# Lattice parameter a, formation energy and density for a set of crystals with the antifluorite structure

Listed below are the lattice parameter a, formation energy and density of 13 crystals with the antifluorite structure, as calculated with PET-MAD-S 1.6 in UPET 0.3.1. Mean atomic masses are derived from the formulas and do not come from the calculations.

```
crystal  a (Å)  mean atomic mass (u)  formation energy (eV/atom)  density (g/cm³)
In2Sn     7.19                 116.1                        0.08            6.219
Ca2Ge     7.18                  50.9                       -0.72            2.739
Mg2Sb     6.85                  56.8                       -0.28            3.524
Mg2Pb     6.84                  85.3                       -0.17            5.308
Mg2Cd     6.73                  53.7                        0.06            3.508
Hg2Ge     6.68                 157.9                        0.33           10.555
Mg2Zn     6.43                  38.0                        0.05            2.845
In2Pt     6.41                 141.6                       -0.61           10.723
Sn2C      6.24                  83.1                        1.49            6.829
Hg2C      6.02                 137.7                        1.62           12.586
Zn2Pt     5.93                 108.6                       -0.42           10.383
Al2Ru     5.85                  51.7                       -0.34            5.144
Be2C      4.33                  10.0                       -0.32            2.464
```

Of all entries, In2Sn has the largest lattice parameter a (7.19 Å) and Be2C the smallest (4.33 Å). Sorting the entries by density does not put them in any recognisable order of lattice parameter a. For the crystals that contain carbon, 3 in number, the mean lattice parameter a is 5.53 Å. The rest come to 6.61 Å.